Using VASP with rVV10, I calculated the band gap and mean nearest-neighbour distance of 7 crystals of space group R3m, and these are the values.

```
crystal     band gap (eV)  mean nearest-neighbour distance (Å)
GePbSe2               0.3                                2.750
LiAsO3                0.4                                1.727
AlIn6As2P5            0.0                                2.572
LiPO3                 2.8                                1.567
LiNO3                 2.3                                1.424
Sc2GeTe4              0.0                                2.885
TiTe2                 0.0                                2.826
```

Broadly, the band gap falls as the mean nearest-neighbour distance rises across the table, though not in every case. GePbSe2 and AlIn6As2P5 go against this. GePbSe2 has the larger mean nearest-neighbour distance of the two (2.750 Å against 2.572 Å), but its band gap of 0.3 eV is larger than the 0.0 eV of AlIn6As2P5. Averaged over the 3 crystals that contain oxygen, the band gap is 1.8 eV, against 0.1 eV for the rest.